### Computed linear thermal expansion coefficient at 300 K and bulk modulus for crystals that contain lithium

Here we have 12 crystals that contain lithium. For each one, the linear thermal expansion coefficient at 300 K and bulk modulus were calculated with PET-OMAD-S in UPET.

| crystal | structure | linear thermal expansion at 300 K (×10⁻⁶/K) | bulk modulus (GPa) |
|---|---|---|---|
| LiCu3 | Cu3Au type | 18.0 | 105.5 |
| LiZnN | half-Heusler | 13.9 | 123.3 |
| Li9Bi2Sb | Immm | 38.0 | 29.4 |
| K4Li4TeS3 | I4mm | 29.0 | 25.0 |
| LiPt2 | cubic Laves | 6.1 | 156.5 |
| Li2Zn2AsP | P-4m2 | 15.7 | 62.3 |
| LiGaGe | half-Heusler | 18.9 | 53.2 |
| LiAl2Rh | Heusler | 12.4 | 116.1 |
| LiZnAs | half-Heusler | 17.3 | 57.6 |
| LiCd | Fd-3m | 26.5 | 41.7 |
| LiO | P6_3/mmc | 24.4 | 77.2 |
| LiPd | WC type | 13.6 | 91.9 |

LiPt2 has the highest bulk modulus here, 156.5 GPa. K4Li4TeS3 has the lowest, 25.0 GPa. Put the linear thermal expansion coefficient at 300 K next to the bulk modulus. Where the linear thermal expansion coefficient at 300 K is larger, the bulk modulus is mostly lower.

LiCu3 and Li2Zn2AsP break the pattern. The linear thermal expansion coefficient at 300 K of LiCu3 is larger: 18.0 ×10⁻⁶/K against 15.7 ×10⁻⁶/K. But its bulk modulus is higher: 105.5 GPa against 62.3 GPa. Likewise for LiO compared with LiZnAs. The larger linear thermal expansion coefficient at 300 K belongs to LiO, with 24.4 ×10⁻⁶/K against 17.3 ×10⁻⁶/K. Its bulk modulus should then follow the tendency. Instead it is higher, with 77.2 GPa against 57.6 GPa for LiZnAs.